The table below lists Fermi velocity and density of states near the Fermi level for 15 crystals of two elements, calculated with PW91 in FLEUR. These calculations start from structures relaxed earlier with PBE. The mean atomic mass is fixed by the formula and is not an output of the calculations.

| crystal | mean Fermi velocity (×10⁵ m/s) | mean atomic mass (u) | DOS within 0.2 eV of the Fermi level (states/eV per atom) |
|---|---|---|---|
| CuW (P4/mmm) | 4.9 | 123.69 | 0.80 |
| LuMg3 (Cu3Au type) | 5.2 | 61.97 | 0.80 |
| NbW (Cmme) | 6.0 | 138.37 | 0.64 |
| WMo2 (Fmmm) | 7.5 | 125.25 | 0.56 |
| SnPb (R-3m) | 12.6 | 162.95 | 0.54 |
| CdSb (wurtzite) | 7.0 | 117.09 | 0.52 |
| SiPb (I-4m2) | 11.6 | 117.64 | 0.49 |
| GaNi (CsCl type) | 6.8 | 64.21 | 0.45 |
| SrPb (Cmcm) | 4.9 | 147.41 | 0.44 |
| Cu3Pd (Cu3Au type) | 6.3 | 74.26 | 0.37 |
| NaHg2 (P6/mmm) | 9.4 | 141.39 | 0.34 |
| Ag3Pt (Cu3Au type) | 8.9 | 129.67 | 0.32 |
| Pt3Pb (Cu3Au type) | 2.9 | 198.11 | 0.28 |
| WC (wurtzite) | 3.4 | 97.93 | 0.25 |
| ZrC (rock salt) | 5.6 | 51.62 | 0.15 |

Sorting by density of states near the Fermi level does not bring the Fermi velocities into any recognisable order. SnPb has the highest Fermi velocity here, at 12.6 ×10⁵ m/s, and Pt3Pb the lowest, at 2.9 ×10⁵ m/s.